**A table of substitution energy and density of states near the Fermi level for oxygen-doped crystals that contain nitrogen**

The table below lists the substitution energy and density of states near the Fermi level of 12 oxygen-doped crystals that contain nitrogen. All values were calculated with r2SCAN using VASP.

| crystal | crystal structure | defect | substitution energy (eV) | DOS within 0.4 eV of the Fermi level (states/eV per atom) |
|---|---|---|---|---|
| ZrHfTiN3 | Imm2 | O-doped, cell of 30 atoms | -1.58 | 0.38 |
| Ti5C2N3 | C2/m | O-doped, cell of 30 atoms | -3.60 | 0.34 |
| W2N3 | – | O-doped, sheet, cell of 35 atoms | -3.14 | 0.30 |
| Ti4CN3 | R-3m | O-doped, cell of 32 atoms | -3.55 | 0.39 |
| Ti2CN | R-3m | O-doped, cell of 28 atoms | -1.93 | 0.32 |
| Zr3N2 | R-3c | O-doped, cell of 30 atoms | -1.96 | 0.41 |
| Zr3HfCN3 | R3m | O-doped, cell of 32 atoms | -1.66 | 0.26 |
| ZrN | rock salt | O-doped, cell of 54 atoms | -1.45 | 0.32 |
| CaN2 | I4/mmm | O-doped, cell of 24 atoms | -1.65 | 0.45 |
| Zr2HfTiN2 | Amm2 | O-doped, cell of 24 atoms | -1.54 | 0.47 |
| NbN | NiAs type | O-doped, cell of 36 atoms | -1.65 | 0.32 |
| ZrHf2TiN4 | C2/m | O-doped, cell of 32 atoms | -1.30 | 0.36 |

Among the crystals in the table, O-doped Zr2HfTiN2 has the highest density of states near the Fermi level (0.47 states/eV per atom), and O-doped Zr3HfCN3 has the lowest density of states near the Fermi level (0.26 states/eV per atom). If we compare the substitution energy with the density of states near the Fermi level, no clear pattern appears in this set of crystals.

The defects are neutral, and their energies refer to atoms exchanged with the pure elements.